Each of the 6 point defects in crystals that contain oxygen in this table has its change in volume per atom, distance to the site's neighbours, maximum atomic spin moment and maximum gap near the Fermi level given, calculated with PW91 in SIESTA.

```
crystal    crystal structure                                          defect  change in volume (%)  mean distance to neighbours (Å)  max. spin moment of an atom (μB)  max. gap near the Fermi level (eV)
Zn2SiO4                I-42d                      In-doped, cell of 28 atoms                   5.3                           2.0707                             0.164                                2.13
ZrTiPb2O6               Amm2                                         16.7% N                   2.3                           2.1620                             0.681                                1.66
ZrHf2TiO8               Pmm2                       F-doped, cell of 24 atoms                   1.2                           2.0507                             0.722                                3.38
ScNbPb2O6               Amm2                                         8.33% N                   0.8                           2.2443                             0.736                                1.83
PdSeO4                  C2/c                                          25% Ag                  -1.3                           2.2280                             0.307                                0.90
NaRhO2                  R-3m  25% Mg, −3% biaxial strain in the (0001) plane                  -2.4                           2.1557                             0.765                                0.33
```

Crystals with a larger maximum gap near the Fermi level mostly have a larger change in volume per atom too. F-doped ZrHf2TiO8 and In-doped Zn2SiO4 go against this. F-doped ZrHf2TiO8 has the larger maximum gap near the Fermi level, 3.38 eV to 2.13 eV, while its change in volume per atom of 1.2 % is smaller than the 5.3 % of In-doped Zn2SiO4. The maximum gap near the Fermi level ranges from 0.33 eV for NaRhO2 with 25% Mg up to 3.38 eV for F-doped ZrHf2TiO8.